Ionisation energy, electron affinity and minimum direct gap across films with (110) faces, computed values

Each of the 11 films with (110) faces in the table was calculated with PBEsol in PySCF, and the columns give the ionisation energy, electron affinity and minimum direct gap that came out. We did not relax the structures with the same method. They had been relaxed with PBE before these calculations.

| crystal | crystal structure | film | ionisation energy (eV) | electron affinity (eV) | minimum direct gap (eV) |
|---|---|---|---|---|---|
| BaTe(110) | rock salt | 17.5 Å | 3.40 | 2.2 | 1.21 |
| AlCuTe2(110) | I-42d | 8.6 Å | 5.02 | 4.1 | 1.24 |
| InSb(110) | zinc blende | 14.1 Å | 4.46 | 4.1 | 0.37 |
| Al3SbAs2(110) | – | 12 Å, Sb at the surface | 4.71 | 4.2 | 1.00 |
| CdS(110) | zinc blende | 8.4 Å | 6.06 | 4.4 | 1.61 |
| AlAs(110) | – | 10 Å, As at the surface | 5.21 | 4.5 | 1.25 |
| Al5Sb2As3(110) | – | 10 Å, Sb at the surface | 4.68 | 4.5 | 0.99 |
| AlP(110) | zinc blende | 17.5 Å | 5.72 | 4.7 | 1.46 |
| CdSe(110) | zinc blende | 13.2 Å | 5.75 | 4.7 | 1.04 |
| BP(110) | zinc blende | 6.4 Å | 5.85 | 5.3 | 1.48 |
| TiSnS4(110) | Imma | 10.2 Å | 6.20 | 5.4 | 0.79 |

Among these crystals, BaTe(110) has the smallest electron affinity, 2.2 eV, while TiSnS4(110) has the largest electron affinity, 5.4 eV. There is a tendency in the table: a larger electron affinity mostly comes with a higher ionisation energy. Compare AlP(110) with CdS(110). Although AlP(110) has a larger electron affinity (4.7 eV versus 4.4 eV), its ionisation energy is lower (5.72 eV versus 6.06 eV). Likewise, Al5Sb2As3(110) has a larger electron affinity than AlCuTe2(110) (4.5 eV and 4.1 eV), whereas its ionisation energy, 4.68 eV, is lower than the 5.02 eV of AlCuTe2(110).